**Computed formation energy, density and lattice parameter a for crystals of space group R3m that contain carbon**

We report the calculated formation energy, density and lattice parameter a of 14 crystals of space group R3m that contain carbon. All values come from WC runs in SIESTA.

```json
[
  {"crystal": "HfVCN", "formation energy (eV/atom)": -1.25, "density (g/cm³)": 10.2, "a (Å)": 3.09},
  {"crystal": "ZrSiGeC", "formation energy (eV/atom)": 0.00, "density (g/cm³)": 4.6, "a (Å)": 3.70},
  {"crystal": "SnGeSiC", "formation energy (eV/atom)": 0.39, "density (g/cm³)": 5.1, "a (Å)": 3.76},
  {"crystal": "GePb2C", "formation energy (eV/atom)": 1.04, "density (g/cm³)": 8.1, "a (Å)": 4.10},
  {"crystal": "TaSiGeC", "formation energy (eV/atom)": 0.31, "density (g/cm³)": 7.3, "a (Å)": 3.45},
  {"crystal": "SiGePbC", "formation energy (eV/atom)": 0.61, "density (g/cm³)": 6.6, "a (Å)": 3.85},
  {"crystal": "Si2GeC", "formation energy (eV/atom)": 0.34, "density (g/cm³)": 3.9, "a (Å)": 3.39},
  {"crystal": "SiPb2C", "formation energy (eV/atom)": 1.13, "density (g/cm³)": 7.7, "a (Å)": 4.07},
  {"crystal": "NbSiGeC", "formation energy (eV/atom)": 0.31, "density (g/cm³)": 5.1, "a (Å)": 3.46},
  {"crystal": "Si9C", "formation energy (eV/atom)": 0.19, "density (g/cm³)": 2.4, "a (Å)": 3.72},
  {"crystal": "Si4Ge2SnC3", "formation energy (eV/atom)": 0.36, "density (g/cm³)": 4.4, "a (Å)": 3.49},
  {"crystal": "GeSn2C", "formation energy (eV/atom)": 0.66, "density (g/cm³)": 5.9, "a (Å)": 3.95},
  {"crystal": "SiC", "formation energy (eV/atom)": -0.26, "density (g/cm³)": 3.2, "a (Å)": 3.10},
  {"crystal": "TiWCN", "formation energy (eV/atom)": -0.93, "density (g/cm³)": 10.7, "a (Å)": 3.04}
]
```

GePb2C has the largest lattice parameter a in the table at 4.10 Å, while TiWCN has the smallest at 3.04 Å. In most cases, the lattice parameter a is larger where the formation energy is higher. Compared with ZrSiGeC, Si2GeC has a higher formation energy, 0.34 eV/atom against 0.00 eV/atom, and nevertheless a smaller lattice parameter a, 3.39 Å against 3.70 Å. A further exception is Si4Ge2SnC3: its formation energy is higher than that of Si9C (0.36 eV/atom against 0.19 eV/atom), yet its lattice parameter a is smaller (3.49 Å against 3.72 Å).